# Table of formation energy, density of states near the Fermi level and mean nearest-neighbour distance for crystals that contain antimony

The table lists the calculated formation energy, density of states near the Fermi level and mean nearest-neighbour distance of 15 crystals that contain antimony, obtained with HSE06 in the unnamed code. Mean atomic masses are taken from the formulas, not from the calculations.

```
crystal,formation energy (eV/atom),mean atomic mass (u),DOS within 0.2 eV of the Fermi level (states/eV per atom),mean nearest-neighbour distance (Å)
InCo4Sn2Sb (I4/mmm),0.62,88.7,0.34,2.5145
Gd4BiSbC4 (P4/mmm),0.38,100.8,0.26,2.6084
Tl4Bi3Sb (I4/mmm),0.04,195.8,0.46,3.3160
Ga3InBSb5 (R3m),0.01,94.4,0.03,2.5631
AlGa4Sb4N (R3m),-0.02,80.7,0.08,2.4403
In4Bi3Sb (I4mm),-0.02,151.0,0.20,3.0486
InAu4Sn2Sb (I4/mmm),-0.06,157.7,0.40,2.8363
MgSn2Sb2 (R-3m),-0.11,101.0,0.26,2.9602
In2Au2SnSb (R3m),-0.12,144.0,0.32,2.8654
NiAuSnSb (P3m1),-0.21,124.0,0.32,2.6341
GaIn2SbAs2 (P3m1),-0.27,95.2,0.04,2.6256
CrWSbO (P4/nmm),-0.67,93.4,0.31,2.3617
ScHfSb (P4/nmm),-0.77,115.1,0.62,2.9501
Ti3SbO2 (P-3m1),-1.56,49.6,0.55,2.2515
La3Sb2S (P-3m1),-1.77,115.4,0.31,3.1292
```

In this set, the density of states near the Fermi level does not follow the formation energy in any clear way. The calculations leave open whether all of these crystals can be made, and some of them exist only on paper.